Computed elastic constant C33, elastic constant C13, elastic constant C44 and formation energy of crystals that contain scandium

Below are 15 crystals that contain scandium with their elastic constant C33, elastic constant C13, elastic constant C44 and formation energy. All values are calculated: MACE-MPA-0, run in MACE.

| crystal | C33 (GPa) | C13 (GPa) | C44 (GPa) | formation energy (eV/atom) |
|---|---|---|---|---|
| Lu2YSc3O9 (P3m1) | 193.44 | 108.1 | 87.8 | -3.63 |
| ScTaO4 (I4_1md) | 410.86 | 125.6 | 89.7 | -3.34 |
| La2ScGaO6 (P4/mmm) | 304.16 | 99.6 | 85.3 | -3.13 |
| ScGaO3 (R32) | 264.68 | 112.0 | 68.3 | -2.79 |
| Sc2PbB2O7 (R32) | 148.05 | 53.8 | 8.9 | -2.77 |
| ScGaCu2O4 (P-3m1) | 347.09 | 89.4 | 25.6 | -1.97 |
| ScAl2GaN4 (P3m1) | 270.73 | 94.5 | 48.3 | -1.22 |
| Y2Sc2O (P4/mmm) | 111.11 | 57.5 | 66.6 | -1.18 |
| Sc2AlInN4 (P-4m2) | 135.75 | 120.4 | 56.7 | -1.12 |
| ScTi4AlN2 (P-6m2) | 245.06 | 65.3 | 31.0 | -1.05 |
| ScAl2InSe6 (R3) | 99.76 | 39.5 | 22.3 | -0.89 |
| Sc2Al3Pd3 (P-4m2) | 158.53 | 89.8 | 43.4 | -0.72 |
| Sc5FeSb3 (P6_3/mcm) | 97.18 | 29.8 | 27.4 | -0.67 |
| CaScSi (P4/nmm) | 56.96 | 33.3 | 32.1 | -0.51 |
| ScAl2Sb3 (P-6m2) | 94.93 | 46.2 | 29.0 | -0.24 |

- The elastic constant C33 and the formation energy tend to move in opposite directions here.
- Compare ScGaCu2O4 and Lu2YSc3O9. The elastic constant C33 of ScGaCu2O4 is higher (347.09 GPa against 193.44 GPa), but its formation energy, -1.97 eV/atom, is higher than that of Lu2YSc3O9, -3.63 eV/atom.
- Crystals that contain oxygen (7 of them) show a mean formation energy of -2.69 eV/atom. The others show -0.80 eV/atom.